Densities of crystals that contain rhenium

Here we look at 11 crystals that contain rhenium. The table shows their densities. We calculated these values with PBE+D3(BJ), using VASP 6.6.1. Note the mean atomic mass in the table. It depends only on the formula and is not a calculation result.

| crystal | structure | density (g/cm³) | mean atomic mass (u) |
|---|---|---|---|
| Re2Sn2SeS7 | P3m1 | 6.32 | 76.1 |
| Re4Te2Se3S3 | Pm | 9.40 | 111.1 |
| Re4Se3S5 | Cm | 8.71 | 95.2 |
| ReSnSe2S2 | P-6m2 | 6.95 | 87.8 |
| ReWSe2S2 | Pm | 8.81 | 98.7 |
| Ti2Re2TeSe7 | Pm | 7.68 | 95.7 |
| ReCl4 | P2/c | 4.53 | 65.6 |
| ReW3Se4S4 | R3m | 8.98 | 98.5 |
| ReW3S8 | P-6m2 | 7.95 | 82.9 |
| HfReSe2S2 | P3m1 | 7.92 | 97.8 |
| Re2W2TeSe7 | P3m1 | 9.66 | 118.4 |

Now compare the mean atomic mass with the density. Crystals with a higher mean atomic mass mostly have a higher density as well. This is a tendency, not a strict rule. Not every crystal follows this trend. Compare Ti2Re2TeSe7 with ReW3S8. Ti2Re2TeSe7 has the higher mean atomic mass of the two, 95.7 u against 82.9 u. Yet its density is lower, 7.68 g/cm³ against 7.95 g/cm³. The atoms of Ti2Re2TeSe7 are heavier than those of ReW3S8. Even so, Ti2Re2TeSe7 is the less dense crystal. The reason is the room its atoms take up. The volume per atom is 20.69 Å³ for Ti2Re2TeSe7 and 17.30 Å³ for ReW3S8. Density is mean atomic mass divided by volume per atom, so the larger volume decides it.